# A table of net spin moment per atom and Fermi velocity for crystals that contain iridium

For this part of the report we calculated the net spin moment per atom and Fermi velocity of 12 crystals that contain iridium using r2SCAN in VASP 6.6.1, and the results are collected in the table. The geometries were relaxed first, using PBE, and then kept fixed for these calculations. We did not need any calculation for the mean atomic mass, because it comes straight from the formula.

| crystal | structure | mean atomic mass (u) | net moment per atom (μB) | mean Fermi velocity (×10⁵ m/s) |
|---|---|---|---|---|
| Co2Ir | I4/mmm | 103 | 1.512 | 4.2 |
| AlCo2Ir | P4/mmm | 84 | 0.865 | 4.2 |
| NiCuIr | P3m1 | 105 | 0.327 | 3.9 |
| Co3Ir | R-3m | 92 | 1.602 | 3.9 |
| Co2Ir | CdI2 type | 103 | 1.513 | 3.8 |
| Co2IrRu | C2/m | 103 | 1.342 | 3.8 |
| Co2AgIr | P3m1 | 104 | 1.086 | 3.7 |
| FeNiIr2 | P4/mmm | 125 | 1.052 | 3.6 |
| Co2NiIr | P3m1 | 92 | 1.288 | 3.3 |
| MnAuIr2 | Pmm2 | 159 | 0.810 | 3.1 |
| Co2NiIr | Pmm2 | 92 | 1.274 | 3.1 |
| Co2NiIr | Pmmm | 92 | 1.379 | 3.0 |

The 5 crystals that contain nickel have a mean Fermi velocity of 3.4 ×10⁵ m/s, compared with 3.8 ×10⁵ m/s for the others. The Fermi velocity and the mean atomic mass do not seem to be connected in any clear way here.